The lattice parameter b and band gap of the 7 crystals of space group Fmm2 in the following table are calculated values, obtained with PBE+D3(BJ) as implemented in CP2K.

<table>
<tr><th>crystal</th><th>b (Å)</th><th>band gap (eV)</th></tr>
<tr><td>MgZn3Se2S2</td><td>7.9549</td><td>1.778</td></tr>
<tr><td>ZnAl2P2I2</td><td>8.1178</td><td>0.753</td></tr>
<tr><td>Li3PSe2S2</td><td>8.1264</td><td>2.200</td></tr>
<tr><td>Ga3InSb2P2</td><td>8.3883</td><td>0.000</td></tr>
<tr><td>Al2GaInSb2As2</td><td>8.5532</td><td>0.251</td></tr>
<tr><td>Ag2AuSn3</td><td>9.6863</td><td>0.000</td></tr>
<tr><td>GaIn3Sb2P2</td><td>8.7046</td><td>0.000</td></tr>
</table>

Averaged over the 3 entries that contain indium, the band gap is 0.084 eV, compared with 1.183 eV for the rest. The band gap and the lattice parameter b tend to move in opposite directions: where the band gap is larger, the lattice parameter b is mostly smaller. The tendency does not hold for every pair. Li3PSe2S2 has the larger band gap (2.200 eV against 1.778 eV for MgZn3Se2S2), yet its lattice parameter b of 8.1264 Å is larger than that of MgZn3Se2S2, at 7.9549 Å.